## Formation energy and Poisson's ratio for a set of crystals that contain indium

Below are formation energy and Poisson's ratio for 15 crystals that contain indium, as obtained from calculations with PBE+D3(BJ) in the unnamed code.

```
crystal	structure	formation energy (eV/atom)	Poisson's ratio
In2Te3	R-3m	-0.25	0.325
Ga3InTe4	P3m1	-0.29	0.234
Ga3InTe2Se2	P3m1	-0.37	0.251
ScInCS	P3m1	-0.37	0.347
In4Te2SeS	Pm	-0.39	0.279
InSe	rock salt	-0.45	0.363
InSe	P6_3/mmc	-0.48	0.276
GaIn3Se4	Cm	-0.48	0.265
In4Se3S	R3m	-0.50	0.272
In4Se3S	Pm	-0.51	0.266
Al2GaIn3Se6	Cm	-0.51	0.255
Ga3InSe4	P3m1	-0.52	0.244
In2SeS	P-6m2	-0.53	0.276
Ga3InS4	P3m1	-0.68	0.240
ScInGeS	P3m1	-0.71	0.325
```

Within this set, formation energy does not follow Poisson's ratio in any clear way. The series Ga3InS4 0.240, Ga3InSe4 0.244, Ga3InTe4 0.234 shows no steady trend in Poisson's ratio, although only one element changes down its group.